# Results for crystals of space group P-3m1: minimum direct gaps

We consider 6 crystals of space group P-3m1. Their minimum direct gaps were computed in FLEUR MaX-R8.1 at the WC level and are listed below. The geometries were not relaxed with the same method. They had been relaxed with rev-vdW-DF2 in advance. The mean atomic mass in the table was not computed. It is fixed by the chemical formula.

| crystal | mean atomic mass (u) | minimum direct gap (eV) |
|---|---|---|
| WMoS4 | 68 | 1.49 |
| WMoSe4 | 99 | 1.27 |
| Sc4GeTe7 | 95 | 0.99 |
| WMoTe4 | 132 | 0.89 |
| GeBi4Te7 | 150 | 0.39 |
| Ge2Sb2Te5 | 114 | 0.29 |

Crystals with a higher mean atomic mass tend to have a smaller minimum direct gap. The rule is not strict. WMoSe4 is an exception. Its mean atomic mass is higher than that of Sc4GeTe7 (99 u against 95 u). Yet its minimum direct gap, 1.27 eV, is larger than that of Sc4GeTe7, 0.99 eV. The series WMoS4 1.49 eV, WMoSe4 1.27 eV, WMoTe4 0.89 eV follows one group downwards. At each step the minimum direct gap becomes smaller. The minimum direct gap spans a range from 0.29 eV for Ge2Sb2Te5 to 1.49 eV for WMoS4.